This table covers 10 point defects in crystals that contain aluminium. The columns give maximum atomic spin moment and defect formation energy, calculated with PBEsol in the unnamed code.

```
crystal      crystal structure                                             defect  max. spin moment of an atom (μB)  defect formation energy (eV)
Al2H2SO3                     –  Al vacancy (4-fold site), sheet, cell of 31 atoms                               0.1                          6.45
AlCoCu2                   R-3m                       Al vacancy, cell of 35 atoms                               1.6                          0.35
RbKAl2F8                  Cmmm          F vacancy (site 3 of 3), cell of 23 atoms                               0.0                          6.72
MnAlFeAu                 F-43m                       Mn vacancy, cell of 31 atoms                               3.1                          0.88
Al6Co3NiRu2               Pmmm                   C interstitial, cell of 25 atoms                               0.2                          2.81
Ti2Al3Co                  Pmm2         Al vacancy (site 5 of 6), cell of 47 atoms                               0.8                          2.36
AlGa3O6                     R3         Ga vacancy (site 3 of 3), cell of 39 atoms                               0.4                          9.26
Al2GaInN4                P-42m                   N interstitial, cell of 65 atoms                               0.2                          3.69
TaNbAl2N4O2                 P1          N vacancy (site 1 of 4), cell of 29 atoms                               0.1                          4.30
ScAl3Ga2N6                  Cm          N vacancy (site 3 of 6), cell of 35 atoms                               0.1                          5.01
```

The defect formation energy is highest for the Ga vacancy in AlGa3O6 (9.26 eV) and lowest for the Al vacancy in AlCoCu2 (0.35 eV). A higher defect formation energy mostly goes with a smaller maximum atomic spin moment. The Ga vacancy in AlGa3O6 does not follow this. Its defect formation energy is higher than that of the N vacancy in TaNbAl2N4O2, 9.26 eV against 4.30 eV. Yet its maximum atomic spin moment is larger: 0.4 μB against 0.1 μB. For the 3 crystals that contain oxygen, the defect formation energy averages 6.67 eV. For the remaining crystals it averages 3.12 eV. The defects are neutral. Their energies are for atoms exchanged with the pure elements.